### Table of electron affinity, ionisation energy and band gap for single layers

All 6 single layers in the table were run through PySCF 2.15.1 with RPBE+D3 to obtain their electron affinity, ionisation energy and band gap. No relaxation was part of these runs. The structures had already been relaxed with PBE+D3(BJ).

```json
[
  {"crystal": "SnS2", "electron affinity (eV)": 5.3, "ionisation energy (eV)": 6.966, "band gap (eV)": 1.62},
  {"crystal": "Bi2TeSe2", "electron affinity (eV)": 4.7, "ionisation energy (eV)": 5.908, "band gap (eV)": 1.19},
  {"crystal": "BiSbTe2Se", "electron affinity (eV)": 4.2, "ionisation energy (eV)": 5.057, "band gap (eV)": 0.84},
  {"crystal": "BiSbTe3", "electron affinity (eV)": 4.1, "ionisation energy (eV)": 5.052, "band gap (eV)": 0.92},
  {"crystal": "BiSb3Te6", "electron affinity (eV)": 4.1, "ionisation energy (eV)": 4.971, "band gap (eV)": 0.87},
  {"crystal": "Bi2Te3", "electron affinity (eV)": 3.6, "ionisation energy (eV)": 4.549, "band gap (eV)": 0.98}
]
```

At the top of the range sits SnS2, with an ionisation energy of 6.966 eV. Bi2Te3 is at the bottom with 4.549 eV. Set side by side, electron affinity and ionisation energy mostly move in the same direction, a larger electron affinity going with a higher ionisation energy. Among the 3 crystals that contain antimony, the mean ionisation energy comes to 5.027 eV, while the others have a mean of 5.808 eV.